The table lists mean nearest-neighbour distance, minimum direct gap, ionisation energy and surface energy for 10 films with (010) faces that contain selenium. All values were obtained from PBEsol calculations in GPAW 26.7.0.

| crystal | crystal structure | film | mean nearest-neighbour distance (Å) | minimum direct gap (eV) | ionisation energy (eV) | surface energy (J/m²) |
|---|---|---|---|---|---|---|
| Pb3TeSe2(010) | C2/c | 19.8 Å | 2.99 | 0.248 | 4.60 | 0.39 |
| GaAgSeS(010) | Cc | 8.2 Å | 2.37 | 1.563 | 5.70 | 0.39 |
| Zn2SeS(010) | Cm | 3.9 Å | 2.27 | 2.942 | 6.15 | 0.35 |
| Ge4Te2SeS(010) | Cm | 10.0 Å | 2.55 | 0.707 | 4.76 | 0.35 |
| GaCuTeSe(010) | Cc | 4.1 Å | 2.40 | 1.619 | 5.34 | 0.35 |
| ZnCd3Se2S2(010) | Cm | 8.3 Å | 2.42 | 1.812 | 5.97 | 0.34 |
| Ge4TeSeS2(010) | Cm | 7.9 Å | 2.51 | 0.819 | 4.85 | 0.29 |
| Cd2TeSe(010) | Pmn2_1 | 8.9 Å | 2.65 | 1.310 | 5.45 | 0.27 |
| Cd3Te2Se(010) | Imm2 | 13.5 Å | 2.67 | 1.097 | 5.33 | 0.27 |
| Hg6Te5Se(010) | Cm | 6.8 Å | 2.73 | 0.754 | 4.98 | 0.21 |

We find the smallest minimum direct gap for Pb3TeSe2(010), 0.248 eV, and the largest for Zn2SeS(010), 2.942 eV. Crystals with a higher ionisation energy tend to have a larger minimum direct gap as well. For GaAgSeS(010) and GaCuTeSe(010), the trend is reversed: 5.70 eV against 5.34 eV in ionisation energy, but 1.563 eV against 1.619 eV in minimum direct gap, so the minimum direct gap of GaAgSeS(010) is smaller. Crystals that contain tellurium (7 in total) have a mean minimum direct gap of 0.936 eV, against 2.106 eV for the others.